The table below lists the density and Young's modulus of 9 crystals of space group F-43m, all calculated with r2SCAN in GPAW.

\begin{tabular}{lrr}
\hline
crystal & density (g/cm³) & Young's modulus (GPa) \\
\hline
LaScAl4 & 3.96 & 112.2 \\
Li2ZnGe & 4.41 & 108.2 \\
CsRbPtI6 & 5.15 & 14.7 \\
Li2CuSn & 5.27 & 91.6 \\
Li2InAg & 5.58 & 56.1 \\
Li2CuPb & 7.21 & 73.4 \\
Li2InPt & 8.44 & 67.1 \\
LiCdPtSn & 10.24 & 79.4 \\
LiCoIrSi & 10.64 & 310.2 \\
\hline
\end{tabular}

The highest Young's modulus in the table is that of LiCoIrSi, at 310.2 GPa. At the other end stands CsRbPtI6, with 14.7 GPa. In this table, the Young's modulus and the density show no clear relation.

It is worth remembering that calculations like these do not show which of the crystals can be made. Some exist only on paper.